### Point defects in crystals that contain phosphorus: maximum shift of a host atom and defect formation energy

For each of 12 point defects in crystals that contain phosphorus, the table gives the maximum shift of a host atom and defect formation energy as calculated with r2SCAN in VASP.

| crystal | crystal structure | defect | max. shift of a host atom (Å) | defect formation energy (eV) |
|---|---|---|---|---|
| InBP2 | R3m | B vacancy, cell of 27 atoms | 1.9 | -0.8 |
| CuP2 | P2_1/c | Cu interstitial, cell of 25 atoms | 0.7 | 2.3 |
| Al4In2As3P3 | Cm | As vacancy (next to 3 Al and 1 In), cell of 35 atoms | 0.7 | 4.1 |
| GaP | R-3m | H interstitial, cell of 29 atoms | 0.6 | 1.9 |
| Al3PN2 | P3m1 | Al vacancy (site 6 of 6), cell of 35 atoms | 0.5 | 0.8 |
| In3SbP2 | C222 | In interstitial, cell of 25 atoms | 0.4 | 2.7 |
| Al2GaAs2P | P3m1 | As-on-Al antisite (next to 3 As and 1 P), cell of 24 atoms | 0.2 | 2.8 |
| Al4SbAsP2 | R3m | P-on-Al antisite (next to 1 As and 3 Sb), cell of 32 atoms | 0.2 | 1.9 |
| Ga7Sb2As4P | R3m | Sb-on-As antisite (site 2 of 4), cell of 42 atoms | 0.2 | 0.5 |
| SrZn2P2 | P-3m1 | Zn interstitial, cell of 31 atoms | 0.1 | 2.6 |
| Nb2AsP | Cm | P-on-Nb antisite (site 1 of 4), cell of 24 atoms | 0.1 | 4.0 |
| In3SbAsP | Pm | P-on-As antisite (site 2 of 2), cell of 24 atoms | 0.1 | 0.2 |

No clear link between the defect formation energy and the maximum shift of a host atom appears in these data. The highest defect formation energy belongs to the As vacancy in Al4In2As3P3 and the lowest defect formation energy to the B vacancy in InBP2. Defect energies are for neutral defects, with atoms exchanged with the pure elements.